The density, volume per atom and effective electron mass given here for 10 crystals that contain scandium were calculated, with PBE+D3(BJ) as the method and VASP as the code.

```
crystal,structure,density (g/cm³),volume per atom (Å³),electron mass (mₑ)
LiScH2F2,R3m,2.45,10.37,3.681
ScAgP2S6,P-31c,3.30,20.51,2.334
Sc2Sb2Te3S3,Cm,5.06,26.66,2.059
ScAsTeSe2,R3m,5.61,23.99,1.004
ScAlO3,R3m,3.57,11.16,0.750
ScB6N7,Fmm2,2.66,9.29,0.718
ScAlB10N12,Imm2,2.54,9.48,0.702
Sc4SbAs3Te4Se8,R3m,5.64,24.58,0.633
ScSb3Te5S,R3m,6.16,29.12,0.222
ScBi2SbSe6,R3m,6.62,26.57,0.198
```

In most cases, the crystal with the higher density has the smaller effective electron mass. Against the tendency, the effective electron mass of Sc2Sb2Te3S3 is larger than that of ScAlB10N12 (2.059 mₑ against 0.702 mₑ), even though Sc2Sb2Te3S3 has the higher density (5.06 g/cm³ against 2.54 g/cm³). The largest effective electron mass belongs to LiScH2F2, at 3.681 mₑ. The smallest belongs to ScBi2SbSe6, at 0.198 mₑ.